Shear modulus and longitudinal speed of sound across crystals of space group P-4m2

We calculated the shear modulus and longitudinal speed of sound for 9 crystals of space group P-4m2, using HSE06 in VASP 6.6.1, and collected the results in the table that follows.

| crystal | shear modulus (GPa) | longitudinal speed of sound (km/s) |
|---|---|---|
| MgCdTe2 | 14 | 3.484 |
| MgCdSe2 | 17 | 4.043 |
| Mg2SeS | 19 | 5.342 |
| MgCdS2 | 20 | 4.986 |
| Li2Mg2BiAs | 31 | 4.421 |
| B2SbAs | 112 | 6.891 |
| Nb2Co2SiGe | 120 | 6.976 |
| B2AsN | 185 | 9.790 |
| B2PN | 232 | 13.068 |

If you run down the column, B2PN has the highest shear modulus at 232 GPa, and MgCdTe2 has the lowest at 14 GPa. Looking across the table, a higher longitudinal speed of sound tends to come with a higher shear modulus.

An exception is Mg2SeS: its longitudinal speed of sound is higher than that of Li2Mg2BiAs (5.342 km/s against 4.421 km/s), yet its shear modulus is lower (19 GPa against 31 GPa). Of the crystals here, 5 contain magnesium. Their mean shear modulus is 20 GPa, against 162 GPa for the others. The series MgCdS2 20 GPa, MgCdSe2 17 GPa, MgCdTe2 14 GPa swaps a single element for the next one down its group, and the shear modulus goes down each time.